## Computed formation energy and maximum atomic spin moment of crystals of space group Pm-3m

For 10 crystals of space group Pm-3m, the formation energy and maximum atomic spin moment were computed at the PBE level with SIESTA. The values are given in the table.

```
crystal   formation energy (eV/atom)  max. spin moment of an atom (μB)
Fe3NiO4                        -0.91                             3.693
FeNi3O4                        -0.70                             3.829
MnSn3Te4                       -0.21                             4.471
Cr3SnN                         -0.19                             1.685
ZnCo3N                         -0.17                             1.027
AlFe3C                         -0.15                             1.158
GaFe3C                         -0.04                             1.335
Ni4N                            0.05                             0.708
Fe4C                            0.10                             3.062
Li3IrN                          0.36                             0.942
```

The maximum atomic spin moment tended to fall as the formation energy rose. Against this tendency, the formation energy of Fe4C (0.10 eV/atom) exceeded that of ZnCo3N (-0.17 eV/atom), while the maximum atomic spin moment of Fe4C, at 3.062 μB, was larger than that of ZnCo3N, at 1.027 μB. The highest formation energy in the table was found for Li3IrN, at 0.36 eV/atom, and the lowest for Fe3NiO4, at -0.91 eV/atom. The 3 crystals that contain nickel had a mean formation energy of -0.52 eV/atom, compared with -0.04 eV/atom for the others.